For 18 point defects in crystals that contain silicon, the maximum gap near the Fermi level and outward shift of the neighbours were determined by calculation. The method was LDA and the code was VASP 6.6.1.

| crystal | crystal structure | defect | max. gap near the Fermi level (eV) | mean outward shift of neighbours (Å) |
|---|---|---|---|---|
| YScSi2O7 | C2 | O vacancy (site 3 of 4), cell of 32 atoms | 3.849 | -0.285 |
| SiGeN2O | Cm | O vacancy (next to 2 Ge), cell of 29 atoms | 3.220 | -0.271 |
| SiO2 | P4_12_12 | Si vacancy, cell of 23 atoms | 3.584 | -0.255 |
| Si4SnC5 | R3m | Si-on-Sn antisite, cell of 40 atoms | 1.315 | -0.185 |
| Si3Ge4Sn | Pmm2 | Si-on-Sn antisite, cell of 32 atoms | 0.342 | -0.169 |
| TiSiN2O | P2_1 | N vacancy (next to 1 Si and 2 Ti), cell of 29 atoms | 1.733 | -0.128 |
| Si3Ge3N8 | P-6 | N vacancy (next to 3 Ge), cell of 27 atoms | 1.592 | -0.115 |
| Mg2SiGeN4 | Pc | Si-on-Ge antisite, cell of 32 atoms | 3.644 | -0.092 |
| SiGeSn2O8 | C2/m | O vacancy (next to 1 Ge and 2 Sn), cell of 35 atoms | 1.872 | -0.069 |
| ZrSiO4 | I4_1/amd | Si-on-Zr antisite, cell of 36 atoms | 3.605 | -0.054 |
| SiGe | wurtzite | Ge-on-Si antisite, cell of 36 atoms | 0.311 | 0.036 |
| Si5GeN8 | Pm | Ge-on-Si antisite (site 2 of 5), cell of 28 atoms | 3.990 | 0.074 |
| Mg2SiGeO6 | R3 | Ge-on-Mg antisite (site 2 of 2), cell of 40 atoms | 2.664 | 0.115 |
| Sr4SiIBr3 | P-43m | Br-on-Si antisite, cell of 36 atoms | 0.276 | 0.138 |
| SiC | R3m | Si-on-C antisite (site 3 of 5), cell of 40 atoms | 0.448 | 0.230 |
| Mg2SiSnN4 | I-4 | Mg-on-Si antisite, cell of 32 atoms | 2.143 | 0.251 |
| ZrSi5N8 | I-4 | Zr-on-Si antisite (site 1 of 2), cell of 28 atoms | 2.340 | 0.263 |
| Si9Ge3N16 | P1 | Si vacancy (site 8 of 9), cell of 27 atoms | 2.114 | 0.475 |

No clear relationship between the maximum gap near the Fermi level and the outward shift of the neighbours emerges from this table. The 7 crystals that contain oxygen have a mean outward shift of the neighbours of -0.135 Å, compared with 0.082 Å for the remainder. The Si vacancy in Si9Ge3N16 shows the largest outward shift of the neighbours of the set (0.475 Å). At the other end lies the O vacancy in YScSi2O7, with -0.285 Å.